The table lists the minimum direct gap and ionisation energy of 7 sheets that contain sulfur, all calculated with r2SCAN in VASP 6.6.1. The structures used here come from an earlier relaxation carried out with r2SCAN+D3(BJ).

\begin{tabular}{lrrr}
\hline
crystal & form & minimum direct gap (eV) & ionisation energy (eV) \\
\hline
HfSn2S6 & 2 layers & 1.8 & 6.93 \\
ZrS2 & 3 layers & 2.0 & 6.74 \\
Pd3P2S8 & 2 layers & 2.0 & 6.61 \\
Sn3Se4S2 & 2 layers & 1.2 & 6.39 \\
HfS3 & 3 layers & 1.5 & 6.20 \\
In4Se3S & 2 layers & 1.6 & 5.99 \\
HfTiSe2S2 & single layer & 0.2 & 5.78 \\
\hline
\end{tabular}

On the whole, the minimum direct gap is larger where the ionisation energy is higher. Sn3Se4S2 and In4Se3S do not fit the pattern. With 6.39 eV, Sn3Se4S2 has a higher ionisation energy than In4Se3S with 5.99 eV, yet the minimum direct gap of Sn3Se4S2 (1.2 eV) is smaller than that of In4Se3S (1.6 eV). Dividing the table by whether the crystals contain selenium gives a mean minimum direct gap of 1.0 eV for the 3 that do and 1.8 eV for those that do not.